A table of Drude plasma energy, Fermi velocity and product of resistivity and mean free path for crystals that contain gold

The table lists Drude plasma energy, Fermi velocity and product of resistivity and mean free path for 11 crystals that contain gold. All values were obtained from r2SCAN calculations in the unnamed plane-wave code.

\begin{tabular}{lrrrr}
\hline
crystal & structure & Drude plasma energy (eV) & mean Fermi velocity (×10⁵ m/s) & resistivity × mean free path (×10⁻¹⁶ Ω m²) \\
\hline
HfAu2 & I4/mmm & 3.18 & 3.3 & 20.434 \\
AuRu & WC type & 6.48 & 3.3 & 5.524 \\
La2CuAu & P4/mmm & 5.10 & 4.6 & 11.864 \\
Nb3Au & Cmmm & 5.66 & 4.7 & 9.296 \\
Hf2Au & I4/mmm & 3.80 & 5.5 & 22.267 \\
MgScAu2 & Heusler & 6.71 & 7.8 & 9.300 \\
MgAu & P4/nmm & 7.74 & 9.7 & 9.721 \\
AuSn & Cmcm & 8.86 & 10.9 & 8.151 \\
Zn2Au & antifluorite & 8.79 & 11.8 & 8.286 \\
InCu2Au & P4/mmm & 8.66 & 12.0 & 8.431 \\
Ag2Au & R-3m & 8.73 & 13.5 & 8.985 \\
\hline
\end{tabular}

Where the Drude plasma energy is higher, the Fermi velocity is usually higher too. An exception is AuRu, whose Drude plasma energy of 6.48 eV exceeds that of Hf2Au (3.80 eV), yet whose Fermi velocity (3.3 ×10⁵ m/s) is lower than that of Hf2Au (5.5 ×10⁵ m/s). An additional deviation involves AuSn and InCu2Au. Despite a higher Drude plasma energy of 8.86 eV against 8.66 eV for InCu2Au, AuSn has a Fermi velocity of 10.9 ×10⁵ m/s, which is lower than the value of 12.0 ×10⁵ m/s for InCu2Au.